# The calculated density of states near the Fermi level and density of a set of crystals of two elements

Here are 9 crystals of two elements, each with its density of states near the Fermi level and density as calculated using r2SCAN+rVV10 in the unnamed code.

```
crystal     structure  DOS within 0.2 eV of the Fermi level (states/eV per atom)  density (g/cm³)
TaRu3        P6_3/mmc                                                      1.175           13.950
Ti3Te4           R-3m                                                      0.811            6.011
Zr3O           P6_322                                                      0.626            6.749
Al2Co    antifluorite                                                      0.603            4.261
Te2C        CdI2 type                                                      0.597            7.026
MoS2           P6_3mc                                                      0.380            4.976
TaIr3        P6_3/mmc                                                      0.329           21.420
HfN         NiAs type                                                      0.250           13.859
Sn3Te4           R-3m                                                      0.194            6.250
```

In this table, the density of states near the Fermi level does not rise or fall in any consistent way with the density. The density spans the range from 4.261 g/cm³ for Al2Co to 21.420 g/cm³ for TaIr3. The density of TaRu3 (13.950 g/cm³) is close to that of HfN (13.859 g/cm³), but the density of states near the Fermi level is not: 1.175 states/eV per atom for TaRu3, 0.250 states/eV per atom for HfN.